I calculated the shear modulus and lattice parameter a of 11 crystals of the CsCl type with PBE. The program used was SIESTA. The results are collected in the table.

```
crystal,shear modulus (GPa),a (Å)
LaMg,23.12,3.965
MgSc,29.83,3.595
LuHg,26.98,3.591
RbF,20.68,3.435
LiMg,19.87,3.430
MgAg,31.08,3.341
HfPt,33.41,3.332
NbW,78.34,3.244
TiRu,111.40,3.087
GaNi,49.28,2.927
ZnNi,48.15,2.869
```

In most cases, a higher shear modulus goes with a smaller lattice parameter a. One exception can be seen when MgSc is compared with LiMg. MgSc has the higher shear modulus, 29.83 GPa against 19.87 GPa. But its lattice parameter a is larger, 3.595 Å against 3.430 Å. Of all crystals in the table, LaMg has the largest lattice parameter a, at 3.965 Å. ZnNi has the smallest lattice parameter a, at 2.869 Å.